# Results table: band gap, volume per atom and density of crystals of 5 elements

For 8 crystals of 5 elements, the band gap, volume per atom and density were calculated in VASP 6.6.1 at the PBE level and are listed below. No calculation is behind the mean atomic mass. It is fixed by the formula. With PBE, calculated band gaps tend to come out smaller than measured values.

```
crystal        structure  mean atomic mass (u)  band gap (eV)  volume per atom (Å³)  density (g/cm³)
AlGaIn8As8P2          Pm                 83.83          0.000                27.821             5.00
Ba4ZrHf2SnO12     I4/mmm                 65.41          3.745                14.869             7.30
Sr2Ti2Sb2OF2      I4/mmm                 63.17          0.000                20.081             5.22
BaSrZrHfO6          Pmmm                 59.07          3.401                14.645             6.70
MnZnGaCoN           Pmmm                 52.60          0.000                12.135             7.20
Li2AlInW4O16          C2                 47.79          2.915                11.287             7.03
ScAl2Ga4SbN8       I-4m2                 38.23          0.000                12.690             5.00
Be2TlBO3F2           R32                 35.47          4.569                13.165             4.47
```

Where volume per atom is larger, mean atomic mass is usually higher too. One exception: Be2TlBO3F2 has the larger volume per atom (13.165 Å³ against 12.135 Å³ for MnZnGaCoN), yet its mean atomic mass (35.47 u) is lower than that of MnZnGaCoN (52.60 u). The largest volume per atom in the table belongs to AlGaIn8As8P2 (27.821 Å³), the smallest to Li2AlInW4O16 (11.287 Å³).